Calculations with PBEsol in GPAW give the outward shift of the neighbours, density of states near the Fermi level, maximum shift of a host atom and defect formation energy of the 10 point defects in crystals that contain germanium shown in the table.

| crystal | crystal structure | defect | mean outward shift of neighbours (Å) | DOS within 0.4 eV of the Fermi level (states/eV per atom) | max. shift of a host atom (Å) | defect formation energy (eV) |
|---|---|---|---|---|---|---|
| Ge5Sn3 | P-43m | Sn vacancy, cell of 31 atoms | -0.561 | 0.28 | 0.6 | 2.40 |
| Ge2Sn | P-3m1 | Sn vacancy, cell of 23 atoms | -0.521 | 0.34 | 0.6 | 2.49 |
| Si14GeC | P3m1 | Si vacancy (site 3 of 14), cell of 47 atoms | -0.408 | 0.14 | 0.7 | 2.77 |
| SiGe2Sn | P3m1 | Ge vacancy (next to 3 Ge and 1 Sn), cell of 35 atoms | -0.294 | 0.18 | 0.7 | 2.09 |
| Ge7C | P3m1 | C vacancy, cell of 31 atoms | -0.174 | 0.20 | 1.4 | -2.19 |
| Si5Ge4Sn3C4 | P3m1 | C vacancy (site 1 of 4), cell of 47 atoms | -0.146 | 0.25 | 0.2 | -0.02 |
| Si4GeC | Imm2 | C vacancy, cell of 29 atoms | -0.109 | 0.19 | 0.3 | 0.81 |
| TiTaSiGe | Pmm2 | Ti-on-Ta antisite, cell of 32 atoms | -0.017 | 0.53 | 0.1 | -0.63 |
| Nb3Ge | Pm-3n | Ge vacancy, cell of 31 atoms | 0.019 | 1.13 | 0.0 | 3.34 |
| MoSiGe | Pnma | Ge-on-Mo antisite, cell of 24 atoms | 0.068 | 0.27 | 0.2 | 4.49 |

Crystals with a larger outward shift of the neighbours generally have a smaller maximum shift of a host atom. The C vacancy in Ge7C departs from this: its outward shift of the neighbours is larger than that of the Sn vacancy in Ge5Sn3 (-0.174 Å against -0.561 Å), yet its maximum shift of a host atom is larger (1.4 Å against 0.6 Å). A second deviation occurs between the Ge vacancy in SiGe2Sn and the Sn vacancy in Ge2Sn, where the larger outward shift of the neighbours belongs to the Ge vacancy in SiGe2Sn (-0.294 Å against -0.521 Å) but the maximum shift of a host atom of the Ge vacancy in SiGe2Sn, 0.7 Å, is larger than that of the Sn vacancy in Ge2Sn, 0.6 Å. The Sn vacancy in Ge5Sn3 has the smallest outward shift of the neighbours (-0.561 Å), and the Ge-on-Mo antisite in MoSiGe the largest (0.068 Å). The outward shift of the neighbours averages -0.381 Å among the 4 crystals that contain tin and -0.103 Å among the rest. The energies refer to neutral defects and to the exchange of atoms with the pure elements.